### Gap between filled and empty levels, outward shift of the neighbours and maximum shift of a host atom of point defects in crystals that contain boron

This table covers 6 point defects in crystals that contain boron and gives gap between filled and empty levels, outward shift of the neighbours and maximum shift of a host atom for each. The values come from LDA calculations run in VASP.

| crystal | crystal structure | defect | gap between filled and empty levels (eV) | mean outward shift of neighbours (Å) | max. shift of a host atom (Å) |
|---|---|---|---|---|---|
| B2PN | R3m | P vacancy, cell of 27 atoms | 0.217 | -0.233 | 0.404 |
| AlB3As2P2 | R3m | Al vacancy, cell of 31 atoms | 0.000 | -0.282 | 0.369 |
| GaB2AsN2 | Cm | N vacancy (4-fold site), cell of 35 atoms | 0.000 | 0.298 | 0.365 |
| AlGaB2N4 | P3m1 | B-on-Ga antisite, cell of 32 atoms | 3.550 | -0.228 | 0.312 |
| AlBAs2 | R3m | As-on-Al antisite, cell of 28 atoms | 0.194 | 0.111 | 0.230 |
| BP | wurtzite | B-on-P antisite, cell of 36 atoms | 0.000 | -0.133 | 0.141 |

The gap between filled and empty levels does not follow the outward shift of the neighbours in any clear way. The crystals that contain nitrogen, 3 of them, have a mean gap between filled and empty levels of 1.256 eV. For those that do not, it is 0.065 eV.